### The in-plane Young's modulus and mean nearest-neighbour distance of sheets that contain selenium from calculation

The table below gives the in-plane Young's modulus and mean nearest-neighbour distance for 6 sheets that contain selenium, all of them calculated with MACE-MPA-0 in MACE.

| crystal | in-plane Young's modulus (N/m) | mean nearest-neighbour distance (Å) |
|---|---|---|
| BiSbSe3 | 45.05 | 2.89 |
| Al6Te3SeS2 | 49.27 | 2.51 |
| Al2Ga2TeSeS2 | 49.29 | 2.44 |
| HfTeSe | 50.95 | 2.76 |
| GaIn3Se4 | 51.64 | 2.62 |
| ZrHfTe2SeS | 51.68 | 2.70 |

Of the crystals in the table, BiSbSe3 has the largest mean nearest-neighbour distance, 2.89 Å, and Al2Ga2TeSeS2 has the smallest, 2.44 Å. Knowing the mean nearest-neighbour distance of a crystal here gives no clear indication of its in-plane Young's modulus.